The outward shift of the neighbours and maximum shift of a host atom of point defects in crystals that contain germanium

Listed are 18 point defects in crystals that contain germanium with their outward shift of the neighbours and maximum shift of a host atom, each calculated with PET-OMAD-S in UPET 0.3.1.

| crystal | crystal structure | defect | mean outward shift of neighbours (Å) | max. shift of a host atom (Å) |
|---|---|---|---|---|
| Si2Ge5Sn | P3m1 | Ge vacancy (site 2 of 5), cell of 31 atoms | 0.46 | 0.816 |
| GeSn2C | R3m | Sn vacancy (3-fold site), cell of 27 atoms | 0.43 | 0.656 |
| Si7Ge6C | R3m | Si vacancy (site 3 of 7), cell of 41 atoms | 0.41 | 0.753 |
| Si6GeSn | Pm | Si vacancy (site 2 of 6), cell of 31 atoms | 0.23 | 0.880 |
| MoSiGe | I4mm | Ge-on-Mo antisite, cell of 27 atoms | 0.06 | 0.075 |
| Si5GeC6 | P3m1 | Ge-on-Si antisite (site 4 of 5), cell of 48 atoms | 0.06 | 0.063 |
| SiGe | Cm | Ge-on-Si antisite (site 6 of 6), cell of 48 atoms | 0.04 | 0.041 |
| Ge6Te3SeS2 | P1 | Ge vacancy (site 5 of 6), cell of 23 atoms | 0.00 | 0.476 |
| W2Mo2Si7Ge | Pm | Si vacancy (site 7 of 7), cell of 23 atoms | -0.01 | 0.132 |
| W2MoSi3Ge3 | Cm | Si vacancy (next to 3 Ge, 2 Mo, 2 Si and 3 W), cell of 26 atoms | -0.02 | 0.184 |
| Si4Ge2SnC3 | P3m1 | Si-on-Ge antisite (site 2 of 2), cell of 30 atoms | -0.03 | 0.032 |
| Si4Ge5Sn | Imm2 | Si-on-Ge antisite (site 2 of 5), cell of 30 atoms | -0.04 | 0.042 |
| GeO2 | Pbcn | O vacancy, cell of 23 atoms | -0.06 | 0.376 |
| Ge7C | P-43m | C vacancy, cell of 31 atoms | -0.12 | 0.121 |
| Ge3TeSeS | P3m1 | Te vacancy, cell of 23 atoms | -0.17 | 0.564 |
| Si4GeSn | P-1 | Ge vacancy, cell of 35 atoms | -0.39 | 0.594 |
| Si7Ge4Sn | Cm | Si vacancy (site 6 of 7), cell of 23 atoms | -0.42 | 1.657 |
| Ge5Sn3 | P-43m | Sn vacancy, cell of 31 atoms | -0.60 | 0.629 |

Across these crystals, the maximum shift of a host atom gives no clear indication of the outward shift of the neighbours.